### A worked example: density of states near the Fermi level, formation energy and net spin moment per atom in crystals of four elements

We calculated the density of states near the Fermi level, formation energy and net spin moment per atom of 10 crystals of four elements with PBEsol, running the calculations in GPAW 26.7.0. The table gathers the results.

```
crystal     structure  DOS within 0.2 eV of the Fermi level (states/eV per atom)  formation energy (eV/atom)  net moment per atom (μB)
MnNiAuGe        F-43m                                                        0.6                       0.067                      1.01
Fe3PtSiS2        R-3m                                                        0.8                      −0.126                      0.82
MnFe2CoGe2       P3m1                                                        0.6                      −0.185                      0.67
FeCuTeSe          R3m                                                        0.7                       0.019                      0.67
AlCoNiRh        I-4m2                                                        1.0                      −0.338                      0.53
Y2V2S3O3        P-4m2                                                        0.4                      −1.953                      0.38
SrReTeO6         P312                                                        0.4                      −1.789                      0.11
LaInNi2O6          R3                                                        0.4                      −1.659                      0.08
Al4CoNiPt2       I4mm                                                        0.4                      −0.777                      0.07
Ti2Cu5AgW2       P4mm                                                        0.5                       0.109                      0.04
```

Sort the rows by density of states near the Fermi level and the net spin moment per atom mostly climbs along with it, so a higher density of states near the Fermi level usually means a larger net spin moment per atom. AlCoNiRh and MnNiAuGe run against this tendency. AlCoNiRh has the higher density of states near the Fermi level of the two (1.0 states/eV per atom and 0.6 states/eV per atom), while its net spin moment per atom is smaller (0.53 μB and 1.01 μB). The same kind of deviation appears for Ti2Cu5AgW2 and Y2V2S3O3. Although Ti2Cu5AgW2 has the higher density of states near the Fermi level of the two (0.5 states/eV per atom versus 0.4 states/eV per atom), its net spin moment per atom is smaller: 0.04 μB for Ti2Cu5AgW2 and 0.38 μB for Y2V2S3O3.